For 11 point defects in crystals that contain gallium, the defect formation energy, maximum shift of a host atom and outward shift of the neighbours were calculated with PBEsol. The calculations were run in VASP, and the results are collected in the table.

\begin{tabular}{lrrrrr}
\hline
crystal & crystal structure & defect & defect formation energy (eV) & max. shift of a host atom (Å) & mean outward shift of neighbours (Å) \\
\hline
GaIn5As6 & Amm2 & In vacancy (next to 6 As), cell of 23 atoms & 0.837 & 1.03 & 0.0 \\
Al4Ga2As3N3 & P3m1 & As-on-N antisite (next to 4 Al), cell of 36 atoms & 1.055 & 0.54 & 0.4 \\
AlGaPN & Pmm2 & Ga-on-P antisite, cell of 32 atoms & 2.274 & 0.34 & 0.1 \\
Ga3AsP2 & Imm2 & Ga vacancy (next to 1 As and 3 P), cell of 29 atoms & 3.998 & 0.30 & -0.2 \\
Al3Ga2In3N8 & P3m1 & N vacancy (site 6 of 8), cell of 47 atoms & 2.999 & 0.30 & -0.1 \\
Hf2GaSb3 & P-4m2 & Hf vacancy, cell of 23 atoms & 3.195 & 0.19 & 0.0 \\
Al2GaN3 & P-3m1 & Al-on-N antisite (next to 6 Al), cell of 24 atoms & 14.351 & 0.18 & 0.2 \\
ZnGa2O4 & spinel & Zn-on-Ga antisite, cell of 28 atoms & 2.961 & 0.05 & 0.1 \\
GaAl3N4 & P3m1 & Ga-on-Al antisite (site 1 of 3), +3\% biaxial strain in the (0001) plane, cell of 32 atoms & 1.738 & 0.05 & 0.0 \\
AlGaInSb3 & P3m1 & Al-on-Ga antisite, cell of 24 atoms & 0.010 & 0.02 & 0.0 \\
Al2Ga2AsP3 & Pm & Al-on-Ga antisite (site 4 of 4), cell of 32 atoms & -0.273 & 0.01 & 0.0 \\
\hline
\end{tabular}

The defect formation energy cannot be told from the maximum shift of a host atom here, since no clear relation between the two is found. Among the listed crystals, 4 contain arsenic. Their mean maximum shift of a host atom is 0.47 Å, against 0.16 Å for the others.

The defects are neutral, and their energies refer to atoms exchanged with the pure elements.